### Results for crystals of space group P4/mmm that contain oxygen: density of states at the Fermi level and formation energy

This table holds calculated density of states at the Fermi level and formation energy for 10 crystals of space group P4/mmm that contain oxygen. The calculations used PBE and were run in SIESTA.

```
crystal,DOS at the Fermi level (states/eV per atom),formation energy (eV/atom)
BaSnTeO2,0.385,-1.15
RbYMo2O6,0.375,-2.25
Sc2TiAlO6,0.345,-2.86
La2AlRuO6,0.337,-2.70
RbYCr2O6,0.331,-2.30
Y2TiAlO6,0.322,-3.14
RbYV2O6,0.293,-2.64
Sr2ZrRuO6,0.285,-2.62
BaSnSeO2,0.247,-1.52
BaSnSO2,0.175,-1.70
```

- Of the crystals in the table, BaSnTeO2 has the highest density of states at the Fermi level, at 0.385 states/eV per atom, and BaSnSO2 has the lowest density of states at the Fermi level, at 0.175 states/eV per atom.
- There is no clear trend linking the formation energy to the density of states at the Fermi level in these results.
- I split the table into the 3 crystals that contain tin and the others. The mean density of states at the Fermi level is 0.269 states/eV per atom in the first group and 0.327 states/eV per atom in the second.
- Along BaSnSO2 0.175 states/eV per atom, BaSnSeO2 0.247 states/eV per atom, BaSnTeO2 0.385 states/eV per atom, where one element moves down its group, the density of states at the Fermi level rises step by step.